**Computed density of states near the Fermi level, work function and energy above the bulk of sheets that contain tungsten**

The density of states near the Fermi level, work function and energy above the bulk shown here for 12 sheets that contain tungsten come from r2SCAN+D3(BJ) calculations run in GPAW 26.7.0.

| crystal | form | DOS within 0.2 eV of the Fermi level (states/eV per atom) | work function (eV) | energy above the bulk (J/m²) |
|---|---|---|---|---|
| WMoTe4 | 2 layers | 0.157 | 4.67 | 0.44 |
| TaWMo2S8 | 2 layers | 0.254 | 5.94 | 0.49 |
| TaWS4 | single layer | 0.376 | 5.99 | 0.48 |
| TaWMoS6 | single layer | 0.280 | 5.90 | 0.48 |
| WTe2 | 2 layers | 0.147 | 4.62 | 0.43 |
| NbW3Se4S4 | 2 layers | 0.333 | 5.72 | 0.49 |
| HfWSe4 | 2 layers | 0.457 | 5.79 | 0.43 |
| VWS4 | 2 layers | 0.437 | 6.03 | 0.51 |
| NbWSe4 | single layer | 0.477 | 5.49 | 0.47 |
| ReWMoS6 | 2 layers | 0.414 | 4.35 | 0.48 |
| NbWTe4 | single layer | 0.610 | 5.09 | 0.48 |
| NbW3S8 | 2 layers | 0.289 | 6.00 | 0.52 |

Of all entries, VWS4 has the largest work function, at 6.03 eV, and ReWMoS6 the smallest, at 4.35 eV. Where the energy above the bulk is higher, the work function tends to be larger too. Compared with HfWSe4, ReWMoS6 has the higher energy above the bulk (0.48 J/m² against 0.43 J/m²), yet its work function, at 4.35 eV against 5.79 eV, is smaller.